Below are 6 crystals that contain potassium. The formation energy, mean nearest-neighbour distance and band gap shown for them are PBEsol results from GPAW.

| crystal | structure | formation energy (eV/atom) | mean nearest-neighbour distance (Å) | band gap (eV) |
|---|---|---|---|---|
| K2NiF6 | Fm-3m | -2.22 | 2.026 | 1.690 |
| K2TaNbO6 | P4mm | -2.67 | 2.110 | 1.581 |
| RbKMn2F6 | Fm-3m | -2.46 | 2.285 | 1.058 |
| KScGa8 | C2/m | -0.21 | 2.639 | 0.000 |
| K2AuCl3 | P-3m1 | -1.25 | 2.924 | 1.340 |
| K3P | P6_3/mmc | -0.23 | 3.257 | 0.271 |

K3P has the largest mean nearest-neighbour distance here, 3.257 Å. K2NiF6 has the smallest, 2.026 Å. Put the mean nearest-neighbour distance next to the band gap. Where the mean nearest-neighbour distance is larger, the band gap is mostly smaller. Compare K2AuCl3 with RbKMn2F6. The mean nearest-neighbour distance is 2.924 Å for K2AuCl3 and 2.285 Å for RbKMn2F6. The band gap is 1.340 eV for K2AuCl3 and 1.058 eV for RbKMn2F6. So here the trend breaks, since the band gap of K2AuCl3 is larger.